# Computed net spin moments per atom in crystals that contain iron

Using VASP with PBEsol, I calculated the net spin moments per atom of 18 crystals that contain iron, as listed below. Before these runs, the structures had already been relaxed with PBE. Unlike the other columns, the mean atomic mass came from the formula alone. Calculations of this kind did not show whether all of these crystals can be made, and some of them exist only on paper.

| crystal | structure | net moment per atom (μB) | mean atomic mass (u) |
|---|---|---|---|
| Na3LiFe4S8 | P1 | 0.00 | 34.7 |
| Na3LiFe4O8 | P1 | 0.00 | 26.7 |
| CrFeO3 | R32 | 0.00 | 31.2 |
| YFeNi4Se8 | F-43m | 0.00 | 72.2 |
| Fe4O3F5 | Amm2 | 0.03 | 30.5 |
| CrFeCoMo3B4 | Pm | 0.21 | 49.8 |
| Cr2FeCoMo2B4 | P2/m | 0.21 | 45.4 |
| FeNiB2 | I-4m2 | 0.25 | 34.0 |
| La2TiFeO6 | Fm-3m | 0.40 | 47.8 |
| FeGe | P6/mmm | 0.67 | 64.2 |
| Sr2MnFeO6 | Fm-3m | 0.69 | 38.2 |
| FePdPt | Cm | 1.26 | 119.1 |
| FeCoNiPd | R3m | 1.34 | 70.0 |
| FeCoNiPt | P4/mmm | 1.34 | 92.1 |
| Mn2FeCo3Ni6 | Pmm2 | 1.40 | 57.9 |
| Fe7Co4Pt3 | P4/mmm | 2.01 | 86.6 |
| Fe3Pt | Cu3Au type | 2.11 | 90.7 |
| MnFe3Co2 | Cmmm | 2.15 | 56.7 |

There was a general tendency for a larger net spin moment per atom to go with a higher mean atomic mass. Sr2MnFeO6 and YFeNi4Se8 did not fit this. The net spin moment per atom of Sr2MnFeO6 was larger (0.69 μB against 0.00 μB), but its mean atomic mass was lower, 38.2 u against 72.2 u. I split the table into the 4 crystals that contain platinum and the remainder. The mean net spin moment per atom was 1.68 μB for the first group and 0.53 μB for the second.